Calculated minimum direct gaps of crystals that contain magnesium

The minimum direct gaps given here for 11 crystals that contain magnesium were obtained by calculation, with TPSS as the method and Quantum ESPRESSO 7.5 as the code. A prior relaxation with r2SCAN provided the crystal structures on which these calculations are based. While the other values are calculated, the mean atomic mass is simply obtained from the chemical formula.

```
crystal    structure  minimum direct gap (eV)  mean atomic mass (u)
Cs3MgBr5      I4/mcm                      4.3                 91.39
MgCd2S3       P6_3mc                      1.8                 57.55
La2MgTiO6     P4/mmm                      2.1                 44.60
MgZn2O3         P3m1                      1.4                 33.84
Mg3Zn5O8          Pm                      1.7                 32.99
MgZnO2            Cm                      2.1                 30.42
MgF2        fluorite                      7.6                 20.77
MgO         wurtzite                      3.7                 20.15
MgSiO3            Cm                      1.9                 20.08
MgHF          P4/nmm                      2.0                 14.77
Mg2FeH6        Fm-3m                      2.1                 12.28
```

In this table, minimum direct gap and mean atomic mass show no clear relation to each other.